The table lists the density, effective electron mass, effective hole mass and formation energy of 16 crystals that contain magnesium, calculated with r2SCAN in VASP.

\begin{tabular}{lrrrrr}
\hline
crystal & structure & density (g/cm³) & electron mass (mₑ) & hole mass (mₑ) & formation energy (eV/atom) \\
\hline
KMgScH6 & P-6m2 & 2.071 & 0.69 & 0.70 & -0.210 \\
MgAl2C2 & P-3m1 & 2.993 & 0.36 & 0.61 & -0.252 \\
MgZnCd2Hg2Te6 & C2 & 6.048 & 0.08 & 0.18 & -0.513 \\
Mg5CdAs4 & P-42m & 3.740 & 0.10 & 0.47 & -0.519 \\
MgAg2SnSe4 & I-42m & 5.117 & 0.10 & 0.23 & -0.580 \\
MgZnCd3Te4Se & C222 & 5.236 & 0.13 & 0.27 & -0.688 \\
MgHgSe2 & P6\_3mc & 5.694 & 0.08 & 0.22 & -0.840 \\
MgZnCdSe3 & P3m1 & 4.688 & 0.15 & 0.37 & -1.002 \\
Mg3Zn3Cd2Se8 & Cmm2 & 4.589 & 0.16 & 0.40 & -1.045 \\
MgZn2CdS4 & Amm2 & 3.788 & 0.20 & 0.48 & -1.085 \\
Mg3Zn3Cd2S8 & Cmm2 & 3.531 & 0.22 & 0.56 & -1.175 \\
Mg3Zn3TeS5 & P3m1 & 3.416 & 0.23 & 0.33 & -1.202 \\
Mg4Si3GeN8 & P1 & 3.501 & 0.34 & 1.56 & -1.257 \\
Mg4SnSe3S2 & R-3m & 4.159 & 0.39 & 0.82 & -1.280 \\
MgSiP2O8 & Amm2 & 3.317 & 0.49 & 2.41 & -2.526 \\
Mg4TiSnO8 & F-43m & 4.277 & 0.38 & 1.06 & -2.867 \\
\hline
\end{tabular}

A larger effective electron mass mostly goes with a lower density. Compared with Mg3Zn3TeS5, Mg4SnSe3S2 has a larger effective electron mass, 0.39 mₑ against 0.23 mₑ, and nevertheless a higher density, 4.159 g/cm³ against 3.416 g/cm³.

Another counterexample involves Mg4TiSnO8 and Mg3Zn3Cd2S8. Although Mg4TiSnO8 has the larger effective electron mass of the two (0.38 mₑ against 0.22 mₑ), its density of 4.277 g/cm³ is higher than the value of 3.531 g/cm³ for Mg3Zn3Cd2S8. With 6.048 g/cm³, MgZnCd2Hg2Te6 shows the highest density. KMgScH6 shows the lowest, with 2.071 g/cm³.